## Calculated change in volume per atom and maximum gap near the Fermi level for point defects in crystals that contain silicon

Each row gives one of 9 point defects in crystals that contain silicon, with the change in volume per atom and maximum gap near the Fermi level calculated with r2SCAN+rVV10 in the unnamed code.

| crystal | crystal structure | defect | change in volume (%) | max. gap near the Fermi level (eV) |
|---|---|---|---|---|
| Si3N4 | P6_3/m | Au-doped, cell of 42 atoms | 1.8 | 3.2 |
| SiS2 | Ibam | Ge-doped, cell of 48 atoms | 0.5 | 2.8 |
| SiO2 | I-42d | 6.25% Fe | 0.2 | 2.4 |
| Ni2SiO4 | spinel | P-doped, cell of 56 atoms | 0.2 | 2.2 |
| SiC | P6_3mc | 4.17% Mo | 1.5 | 0.9 |
| SiBi4Te7 | P-3m1 | Pb-doped, cell of 48 atoms | -0.7 | 0.7 |
| BaSi2 | Pnma | Au-doped, cell of 48 atoms | 0.1 | 0.3 |
| SiGe | zinc blende | Cu-doped, cell of 54 atoms | -0.2 | 0.2 |
| RuSi | P2_13 | 6.25% Fe | -1.0 | 0.2 |

Of the crystals listed, Au-doped Si3N4 has the largest change in volume per atom, at 1.8 %, and RuSi with 6.25% Fe the smallest, at -1.0 %. A larger maximum gap near the Fermi level mostly goes with a larger change in volume per atom. One exception is SiO2 with 6.25% Fe. It has a larger maximum gap near the Fermi level than SiC with 4.17% Mo, 2.4 eV against 0.9 eV, but a smaller change in volume per atom, 0.2 % against 1.5 %.